## Calculated surface energy, ionisation energy, band gap and mean nearest-neighbour distance of films with (100) faces

We calculated the surface energy, ionisation energy, band gap and mean nearest-neighbour distance of 12 films with (100) faces with r2SCAN, using the unnamed code, and collected the results in the table.

```
crystal          crystal structure    film  surface energy (J/m²)  ionisation energy (eV)  band gap (eV)  mean nearest-neighbour distance (Å)
CO2(100)                  P4_12_12   8.0 Å                   0.13                   8.662           5.56                                 1.30
Ta2O5(100)                    Cmmm   3.9 Å                   0.67                   7.077           3.51                                 1.88
TeO2(100)                 P4_12_12  12.1 Å                   0.46                   6.023           3.41                                 1.87
SrO2(100)                     Cmcm   7.7 Å                   0.44                   4.293           2.93                                 1.82
SrZrTiPbO6(100)                I-4  11.4 Å                   1.14                   6.043           2.89                                 2.05
KAuS(100)                     Cmcm   6.3 Å                   0.22                   4.721           2.49                                 2.60
HfSnO4(100)                   Cmmm   6.8 Å                   1.03                   8.003           2.37                                 2.00
AlAgHg2S4(100)               I-42m  11.5 Å                   0.39                   6.590           1.58                                 2.33
InTlS2(100)                 I4/mcm  11.6 Å                   0.22                   6.146           1.42                                 2.69
MgCdHg3S5(100)                Imm2   6.2 Å                   0.40                   5.631           1.16                                 2.48
KAg2AsO4(100)                I-42m  14.7 Å                   0.39                   5.448           0.92                                 1.97
YScInN3(100)                  Imm2  10.0 Å                   2.30                   3.819           0.21                                 2.16
```

Crystals with a larger band gap mostly have a smaller mean nearest-neighbour distance. An exception is KAuS(100): its band gap is larger than that of KAg2AsO4(100) (2.49 eV against 0.92 eV), yet its mean nearest-neighbour distance is larger (2.60 Å against 1.97 Å). Mean band gap: 3.08 eV for the 7 crystals that contain oxygen, 1.37 eV for all others.